Crystals that contain oxygen and their calculated Poisson's ratio and density

For 12 crystals that contain oxygen, the Poisson's ratio and density were calculated with PBEsol, using SIESTA, and the results are collected in the table.

```
crystal	structure	Poisson's ratio	density (g/cm³)
SrGe2PbO6	Fm-3m	0.2120	7.8
SrSnO3	cubic perovskite	0.2373	6.2
K2TaNbO6	Fm-3m	0.2374	5.9
ZrO2	fluorite	0.2964	6.2
SnO2	rutile	0.3102	6.6
HfO2	Pa-3	0.3171	10.3
KRu2BiO6	P4/mmm	0.3211	7.6
Ca2LaTaO6	C2/m	0.3512	5.8
ZnPdPb2O6	R3	0.3542	9.0
TiO2	C2/m	0.3544	3.7
SnO2	fluorite	0.3586	7.4
CuBiO2	R-3m	0.4210	7.3
```

In these data the Poisson's ratio does not follow the density in any evident way.